# Crystals of two elements: cohesive energies

Below are cohesive energies for 11 crystals of two elements. The values come from Hartree-Fock calculations run in VASP. Structures come from an earlier relaxation with AFQMC. The formula alone gives the mean atomic mass. It is not an output of the calculations.

| crystal | cohesive energy (eV/atom) | mean atomic mass (u) |
|---|---|---|
| Li2O (antifluorite) | 2.7 | 10 |
| SiC (zinc blende) | 4.5 | 20 |
| MgO (rock salt) | 3.6 | 20 |
| MgO (CsCl type) | 2.7 | 20 |
| Mg2C (antifluorite) | 2.0 | 20 |
| CaF2 (fluorite) | 4.2 | 26 |
| SrF2 (fluorite) | 4.1 | 42 |
| MgSe (zinc blende) | 2.6 | 52 |
| SrO (rock salt) | 3.3 | 52 |
| InP (zinc blende) | 1.8 | 73 |
| BaO (rock salt) | 3.1 | 77 |

In this table, mean atomic mass and cohesive energy show no clear relation.